**Table of maximum gap near the Fermi level, distance to the site's neighbours and change in volume per atom for point defects in crystals that contain oxygen**

Listed here are 15 point defects in crystals that contain oxygen with their maximum gap near the Fermi level, distance to the site's neighbours and change in volume per atom. These are calculated values, obtained with HISS in the unnamed code, not measurements.

| crystal | crystal structure | defect | max. gap near the Fermi level (eV) | mean distance to neighbours (Å) | change in volume (%) |
|---|---|---|---|---|---|
| Bi2SeO2 | I4/mmm | As-doped, cell of 45 atoms | 1.822 | 1.916 | 0.9 |
| TiO2 | I4_1/amd | 5.56% Pd | 4.180 | 1.954 | 0.1 |
| YAlO3 | Pnma | Ga-doped, cell of 40 atoms | 8.430 | 1.955 | 1.0 |
| GeO2 | rutile | 12.5% Se | 3.767 | 1.974 | 3.1 |
| GdTaO4 | C2/c | F-doped, cell of 24 atoms | 4.479 | 2.069 | 1.3 |
| Mg3Nb6O11 | P-3m1 | Ta-doped, cell of 40 atoms | 1.593 | 2.101 | 0.1 |
| ZrO2 | P2_1/c | 25% Ru | 2.890 | 2.142 | -2.3 |
| PbO2 | Pa-3 | In-doped, cell of 24 atoms | 0.945 | 2.179 | -0.5 |
| SiO2 | Ibam | 4.17% Se | 6.207 | 2.206 | 4.7 |
| Ta2O5 | Pmmn | 25% Y | 3.772 | 2.211 | 4.3 |
| TiZnO3 | R-3 | 25% Cd | 5.603 | 2.275 | 3.5 |
| YTaO4 | P2/c | Sc-doped, cell of 24 atoms | 6.799 | 2.369 | 0.3 |
| CaWO4 | I4_1/a | 12.5% Bi | 4.718 | 2.442 | 0.4 |
| Sr2TiO4 | I4/mmm | 5% Se | 3.467 | 2.564 | 4.4 |
| SrTiO3 | I4/mcm | Y-doped, cell of 40 atoms | 4.212 | 2.659 | -0.7 |

The maximum gap near the Fermi level does not follow the distance to the site's neighbours in any clear way across the crystals listed. Although the distance to the site's neighbours of Ga-doped YAlO3 (1.955 Å) is close to that of GeO2 with 12.5% Se (1.974 Å), their maximum gaps near the Fermi level are well apart, at 8.430 eV and 3.767 eV. The distance to the site's neighbours ranges from 1.916 Å for As-doped Bi2SeO2 to 2.659 Å for Y-doped SrTiO3. Averaged over the 4 crystals that contain titanium, the distance to the site's neighbours is 2.363 Å, compared with 2.142 Å for the rest.